### Calculated maximum shift of a host atom and defect formation energy of niobium vacancies

The table lists maximum shift of a host atom and defect formation energy for 8 niobium vacancies. All values were calculated with PET-OMAD-S in UPET.

```
crystal   crystal structure                                      defect  max. shift of a host atom (Å)  defect formation energy (eV)
TiNbRu2             Heusler                Nb vacancy, cell of 31 atoms                           0.11                         1.086
NbS2                      –         Nb vacancy, sheet, cell of 35 atoms                           0.10                         1.518
Nb5Si3             P6_3/mcm  Nb vacancy (8-fold site), cell of 31 atoms                           0.13                         2.164
Nb5W2                I4/mmm  Nb vacancy (site 2 of 3), cell of 34 atoms                           0.06                         3.455
TiNbAlC               P-3m1                Nb vacancy, cell of 31 atoms                           0.05                         4.056
NbW2                 I4/mmm                Nb vacancy, cell of 26 atoms                           0.02                         4.124
Ta3NbC4              P4/mmm                Nb vacancy, cell of 31 atoms                           0.07                         4.271
NbWMoSi6               I4mm                Nb vacancy, cell of 35 atoms                           0.04                         4.488
```

A higher defect formation energy mostly goes with a smaller maximum shift of a host atom here. Against this trend, the maximum shift of a host atom of the Nb vacancy in Ta3NbC4 (0.07 Å) is larger than that of the Nb vacancy in TiNbAlC (0.05 Å), even though the defect formation energy of the Nb vacancy in Ta3NbC4 (4.271 eV) is higher than that of the Nb vacancy in TiNbAlC (4.056 eV). The mean maximum shift of a host atom is 0.04 Å for the 3 crystals that contain tungsten and 0.09 Å for all others.

The defects are neutral. Their energies are for atoms exchanged with the pure elements.